The table lists 13 crystals of two elements with their formation energy, volume per atom and density, calculated with SevenNet-l3i5 in SevenNet 0.13.0. Unlike the other columns, the mean atomic mass is fixed by the formula.

```json
[
  {"crystal": "Ni3Pd", "structure": "Pmmn", "formation energy (eV/atom)": 0.0095, "mean atomic mass (u)": 70.62, "volume per atom (Å³)": 12.1, "density (g/cm³)": 9.71},
  {"crystal": "MoAs", "structure": "NiAs type", "formation energy (eV/atom)": -0.1465, "mean atomic mass (u)": 85.44, "volume per atom (Å³)": 16.3, "density (g/cm³)": 8.68},
  {"crystal": "ZnNi", "structure": "CsCl type", "formation energy (eV/atom)": -0.2571, "mean atomic mass (u)": 62.04, "volume per atom (Å³)": 12.0, "density (g/cm³)": 8.56},
  {"crystal": "MnAg", "structure": "CsCl type", "formation energy (eV/atom)": 0.2656, "mean atomic mass (u)": 81.40, "volume per atom (Å³)": 16.5, "density (g/cm³)": 8.22},
  {"crystal": "GaFe3", "structure": "Cu3Au type", "formation energy (eV/atom)": -0.2053, "mean atomic mass (u)": 59.31, "volume per atom (Å³)": 12.2, "density (g/cm³)": 8.08},
  {"crystal": "FeGe", "structure": "P6/mmm", "formation energy (eV/atom)": -0.1722, "mean atomic mass (u)": 64.24, "volume per atom (Å³)": 14.4, "density (g/cm³)": 7.41},
  {"crystal": "LaSe", "structure": "rock salt", "formation energy (eV/atom)": -2.0019, "mean atomic mass (u)": 108.94, "volume per atom (Å³)": 28.4, "density (g/cm³)": 6.36},
  {"crystal": "Te3Se5", "structure": "Pm-3m", "formation energy (eV/atom)": 0.1085, "mean atomic mass (u)": 97.21, "volume per atom (Å³)": 26.2, "density (g/cm³)": 6.16},
  {"crystal": "NiSi", "structure": "Pnma", "formation energy (eV/atom)": -0.5172, "mean atomic mass (u)": 43.39, "volume per atom (Å³)": 12.2, "density (g/cm³)": 5.91},
  {"crystal": "SiGe2", "structure": "Pmn2_1", "formation energy (eV/atom)": 0.0118, "mean atomic mass (u)": 57.78, "volume per atom (Å³)": 22.5, "density (g/cm³)": 4.27},
  {"crystal": "NiP3", "structure": "Im-3", "formation energy (eV/atom)": -0.3466, "mean atomic mass (u)": 37.90, "volume per atom (Å³)": 14.9, "density (g/cm³)": 4.21},
  {"crystal": "SiC3", "structure": "R3m", "formation energy (eV/atom)": 0.4991, "mean atomic mass (u)": 16.03, "volume per atom (Å³)": 8.0, "density (g/cm³)": 3.34},
  {"crystal": "MgF2", "structure": "Pa-3", "formation energy (eV/atom)": -3.5065, "mean atomic mass (u)": 20.77, "volume per atom (Å³)": 10.5, "density (g/cm³)": 3.29}
]
```

- Ni3Pd has the highest density (9.71 g/cm³) and MgF2 the lowest density (3.29 g/cm³).
- Crystals with a higher density mostly have a higher mean atomic mass as well.
- Against the tendency, the mean atomic mass of ZnNi is lower than that of Te3Se5 (62.04 u against 97.21 u), although ZnNi has the higher density (8.56 g/cm³ against 6.16 g/cm³).
- The lower density of Te3Se5 compared with ZnNi, despite its heavier atoms, follows from the volume per atom, which is 26.2 Å³ for Te3Se5 against 12.0 Å³ for ZnNi. Density being mean atomic mass divided by volume per atom, this explains it.
- Split by whether they contain silicon, the crystals give mean densities of 4.51 g/cm³ (3 crystals) and 7.07 g/cm³ (the rest).